# Crystals of space group Cm: maximum zone-centre phonon frequency without LO shift, shear modulus, formation energy and volume per atom

SevenNet 0.13.0 calculations at the SevenNet-l3i5 level were carried out for 16 crystals of space group Cm, and the resulting maximum zone-centre phonon frequency without LO shift, shear modulus, formation energy and volume per atom are tabulated below.

\begin{tabular}{lrrrr}
\hline
crystal & max. phonon at Γ, no LO shift (cm⁻¹) & shear modulus (GPa) & formation energy (eV/atom) & volume per atom (Å³) \\
\hline
ZnHgS2 & 291 & 18.9 & -0.44 & 23.5 \\
Mg3HgTeS3 & 317 & 16.0 & -0.97 & 26.5 \\
GaInBiP & 322 & 18.4 & -0.09 & 29.5 \\
RuTeS & 346 & 23.7 & -0.28 & 20.7 \\
CuAgGeS3 & 367 & 18.5 & -0.27 & 20.8 \\
Co4SiGe3 & 369 & 64.5 & -0.32 & 13.1 \\
Sc2GaInS6 & 386 & 20.0 & -1.19 & 22.3 \\
AlGa2As2P & 404 & 33.0 & -0.43 & 22.6 \\
Si7Ge3Pb2 & 461 & 19.7 & 0.18 & 24.0 \\
CaZn4CdO6 & 544 & 26.8 & -1.56 & 14.0 \\
MgZn4O5 & 547 & 40.4 & -1.67 & 12.4 \\
CrW2MoN4 & 570 & 121.8 & -0.29 & 9.8 \\
ScAlIn2N4 & 624 & 52.9 & -0.69 & 14.2 \\
Zn2GaIn3O8 & 660 & 50.4 & -1.56 & 12.8 \\
Sc3Zn2GaO8 & 677 & 58.2 & -2.59 & 12.1 \\
Al2Ga2GeO8 & 811 & 80.1 & -2.25 & 10.8 \\
\hline
\end{tabular}

Crystals with a higher shear modulus tend to have a higher maximum zone-centre phonon frequency without LO shift as well. This tendency is not followed by Co4SiGe3 and CaZn4CdO6. Although Co4SiGe3 has the higher shear modulus (64.5 GPa against 26.8 GPa), its maximum zone-centre phonon frequency without LO shift is lower (369 cm⁻¹ against 544 cm⁻¹). Among the crystals listed, Al2Ga2GeO8 has the highest maximum zone-centre phonon frequency without LO shift, at 811 cm⁻¹, and ZnHgS2 the lowest, at 291 cm⁻¹. A mean maximum zone-centre phonon frequency without LO shift of 648 cm⁻¹ is found for the 5 crystals that contain oxygen, compared with 405 cm⁻¹ for the remainder.